Lattice parameter c and volume per atom of crystals of space group I4/mcm that contain oxygen

We look at the lattice parameter c and volume per atom of 13 crystals of space group I4/mcm that contain oxygen. The numbers are calculated, not measured. The method is LDA, and the program is SIESTA.

```
crystal	c (Å)	volume per atom (Å³)
ScAlO3	7.1274	9.05
ScGaO3	7.3156	10.01
MgTiO3	7.4765	10.09
SrTiO3	7.7420	11.50
MgSnO3	7.8758	11.77
MgHfO3	7.8994	11.80
MgZrO3	7.9555	12.10
ScInO3	7.7593	12.30
SrSbNO2	8.0670	13.03
SrSnO3	8.2622	13.07
SrHfO3	8.1927	13.07
BaZrO3	8.3253	14.32
SrBiNO2	8.5501	14.76
```

Of all crystals in the table, SrBiNO2 has the largest lattice parameter c, at 8.5501 Å. The smallest lattice parameter c belongs to ScAlO3, at 7.1274 Å. Crystals with a larger volume per atom mostly have a larger lattice parameter c as well. This is a tendency, not a strict rule. Compare ScInO3 with MgHfO3. The volume per atom of ScInO3 is larger, 12.30 Å³ against 11.80 Å³. But the lattice parameter c of ScInO3 is smaller, 7.7593 Å against 7.8994 Å.